**Computed density of states near the Fermi level and work function for a set of films with (001) faces**

We calculated the density of states near the Fermi level and work function of 12 films with (001) faces with WC, using GPAW 26.7.0, and collect the results in the table below. The structures entering the calculations were taken from an earlier relaxation with PBE.

```
crystal        crystal structure                     film  DOS within 0.2 eV of the Fermi level (states/eV per atom)  work function (eV)
HfTaWC3(001)                   –   10 Å, W at the surface                                                       0.34                 4.8
TaC(001)               rock salt                    9.0 Å                                                       0.32                 3.6
Fe3Co2(001)                    –   7 Å, Co at the surface                                                       1.03                 3.4
In2AuSn2(001)               C2/m                   12.7 Å                                                       0.49                 4.1
Mo(001)                      bcc                    7.9 Å                                                       1.42                 4.0
Mn2Fe3(001)                    –   7 Å, Mn at the surface                                                       1.01                 3.9
ZrC(001)               rock salt                    7.1 Å                                                       0.19                 3.9
NiCu4(001)                     –  11 Å, Cu at the surface                                                       0.50                 4.5
Ga4Ni3(001)                 C2/m                    9.3 Å                                                       0.54                 4.5
Fe(001)                      bcc                   14.2 Å                                                       1.19                 4.0
TiSi(001)                   Pnma                    5.0 Å                                                       1.26                 4.3
AlNiCu3(001)                   –  11 Å, Al at the surface                                                       0.44                 4.4
```

No systematic correlation between the work function and the density of states near the Fermi level is apparent in these data. Values of the work function span the interval between 3.4 eV, found for Fe3Co2(001), and 4.8 eV, found for HfTaWC3(001).